This table gives 8 crystals of four elements with their density and volume per atom, calculated in VASP 6.6.1 with PBEsol. Mean atomic mass is taken from the formula alone.

| crystal | structure | density (g/cm³) | volume per atom (Å³) | mean atomic mass (u) |
|---|---|---|---|---|
| CaLi2ZrS4 | Pc | 2.986 | 19.009 | 34.2 |
| ZrSnSe2S2 | C2 | 4.088 | 29.249 | 72.0 |
| MgZnGe2O6 | Cm | 5.002 | 10.987 | 33.1 |
| YNi2B2C | I4/mmm | 6.290 | 10.557 | 40.0 |
| Nb2Si2CN | P4mm | 6.505 | 11.402 | 44.7 |
| ZrHfV2Si4 | Pm | 6.732 | 14.922 | 60.5 |
| Sr2CrPbO6 | Fm-3m | 6.824 | 12.907 | 53.0 |
| SrPb3Se2S2 | R-3m | 7.036 | 27.473 | 116.4 |

Volume per atom is largest for ZrSnSe2S2 (29.249 Å³) and smallest for YNi2B2C (10.557 Å³). A higher mean atomic mass generally goes with a larger volume per atom here, though not in every case.

One exception: the mean atomic mass of Nb2Si2CN is higher than that of CaLi2ZrS4, 44.7 u against 34.2 u, yet its volume per atom, 11.402 Å³, is smaller than 19.009 Å³. Mean volume per atom: 25.244 Å³ for the 3 crystals that contain sulfur, 12.155 Å³ for the others.

Some of these crystals exist only on paper, and calculations of this kind do not show which ones can be made.